### Computed ionisation energy and surface energy of films with (100) faces

The following ionisation energy and surface energy of 10 films with (100) faces were calculated with the unnamed code at the HSE06 level.

```
crystal         crystal structure    film  ionisation energy (eV)  surface energy (J/m²)
Bi2SO2(100)                  Pnnm   3.8 Å                    5.53                   0.29
Ag2SiSe3(100)              Cmc2_1  12.0 Å                    6.00                   0.08
LaZnPO(100)                P4/nmm   8.0 Å                    4.18                   0.92
Pb3O4(100)                   Pbam   6.8 Å                    6.75                   0.23
Sr2TiO4(100)               I4/mmm   7.7 Å                    4.79                   1.01
TeO2(100)                P4_12_12  12.1 Å                    6.43                   0.38
Ba2MgAs2(100)              Cmc2_1   9.1 Å                    3.52                   0.77
AlAgHg2S4(100)              I-42m   5.8 Å                    7.01                   0.36
SrCu2SiS4(100)              I-42m   9.2 Å                    5.71                   0.36
SrO2(100)                    Cmcm   5.2 Å                    4.98                   0.38
```

A higher ionisation energy generally goes with a lower surface energy across these crystals. The tendency does not hold for TeO2(100) and Bi2SO2(100). With a higher ionisation energy (6.43 eV against 5.53 eV), TeO2(100) still has a higher surface energy (0.38 J/m² against 0.29 J/m²). The surface energy of Sr2TiO4(100), 1.01 J/m², is the highest surface energy listed, while that of Ag2SiSe3(100), 0.08 J/m², is the lowest surface energy.